**Computed values for crystals of three elements: mean nearest-neighbour distance, maximum zone-centre phonon frequency without LO shift and minimum optical phonon frequency**

The table lists the mean nearest-neighbour distance, maximum zone-centre phonon frequency without LO shift and minimum optical phonon frequency of 9 crystals of three elements, calculated with optB88-vdW in SIESTA 5.4.2.

| crystal | structure | mean nearest-neighbour distance (Å) | max. phonon at Γ, no LO shift (cm⁻¹) | min. optical phonon at Γ (cm⁻¹) |
|---|---|---|---|---|
| Ti2SiGe | P-6m2 | 2.6088 | 378 | 173.0 |
| NaSrSb | half-Heusler | 3.2898 | 147 | 129.1 |
| AgAu2Pd | F-43m | 2.8230 | 170 | 111.2 |
| GeSeS | P2/m | 2.5345 | 321 | 72.8 |
| Mg3CdTe4 | P-43m | 2.8228 | 282 | 46.4 |
| Cd2AsBr | R3m | 2.6499 | 207 | 27.8 |
| Cd2AsCl | R3m | 2.6257 | 205 | 20.8 |
| TaSbBr8 | P2/m | 2.5812 | 243 | -30.4 |
| ReTcO6 | P4/mmm | 1.8791 | 890 | -69.8 |

Crystals with a higher maximum zone-centre phonon frequency without LO shift tend to have a smaller mean nearest-neighbour distance, though not without exception. Not every pair follows the tendency. Mg3CdTe4 has the higher maximum zone-centre phonon frequency without LO shift (282 cm⁻¹, compared with 205 cm⁻¹ for Cd2AsCl), yet its mean nearest-neighbour distance is larger (2.8228 Å, compared with 2.6257 Å). No crystal in the table has a mean nearest-neighbour distance above that of NaSrSb, which is 3.2898 Å, and none has one below that of ReTcO6, which is 1.8791 Å. Any negative frequency in this table is an imaginary frequency. It indicates that this form of the structure is not stable.